### Electron–phonon coupling constant and basal-plane phonon-limited resistivity at 300 K of crystals that contain platinum

We calculated electron–phonon coupling constant and basal-plane phonon-limited resistivity at 300 K for 14 crystals that contain platinum with r2SCAN, using the unnamed code. The table gives the results. The mean atomic mass is derived from the formula rather than computed.

| crystal | structure | mean atomic mass (u) | electron–phonon coupling λ | basal-plane phonon-limited resistivity at 300 K (μΩ cm) |
|---|---|---|---|---|
| NbPt3 | P6_3/mmc | 170 | 0.46 | 37.0 |
| CuPt | R-3m | 129 | 0.16 | 2.9 |
| Al3NiCuPt | P4mm | 66 | 0.49 | 10.6 |
| CaPt5 | P6/mmm | 169 | 0.36 | 20.4 |
| CuPt3 | P4/mmm | 162 | 0.51 | 11.8 |
| Ti2Al2Cu2PtIr | P-4m2 | 83 | 0.64 | 75.0 |
| NiCu2Pt | P4/mmm | 95 | 0.23 | 5.7 |
| PtSn | NiAs type | 157 | 0.36 | 6.2 |
| Ag5Pt3 | R-3m | 141 | 0.16 | 5.5 |
| Ti2Al2NiCu2Pt | P-4m2 | 66 | 0.35 | 59.8 |
| TaPt6Mo | P-6m2 | 181 | 0.34 | 21.4 |
| Ag3Pt | P6_3/mmc | 130 | 0.11 | 3.2 |
| PtRu3 | P-6m2 | 125 | 0.42 | 9.4 |
| CaPt6B2 | P6/mmm | 137 | 0.20 | 8.5 |

Where the electron–phonon coupling constant is larger, the basal-plane phonon-limited resistivity at 300 K is mostly higher as well. The trend does not hold for Al3NiCuPt and Ti2Al2NiCu2Pt. With 0.49 against 0.35, the electron–phonon coupling constant of Al3NiCuPt is larger, while its basal-plane phonon-limited resistivity at 300 K, 10.6 μΩ cm against 59.8 μΩ cm, is lower.

A further deviation concerns PtRu3 and TaPt6Mo. Although PtRu3 has the larger electron–phonon coupling constant (0.42, compared with 0.34 for TaPt6Mo), its basal-plane phonon-limited resistivity at 300 K is lower, at 9.4 μΩ cm compared with 21.4 μΩ cm for TaPt6Mo. Of the crystals listed, Ti2Al2Cu2PtIr has the largest electron–phonon coupling constant (0.64) and Ag3Pt the smallest electron–phonon coupling constant (0.11). The 3 crystals that contain aluminium have a mean electron–phonon coupling constant of 0.49, the others one of 0.30.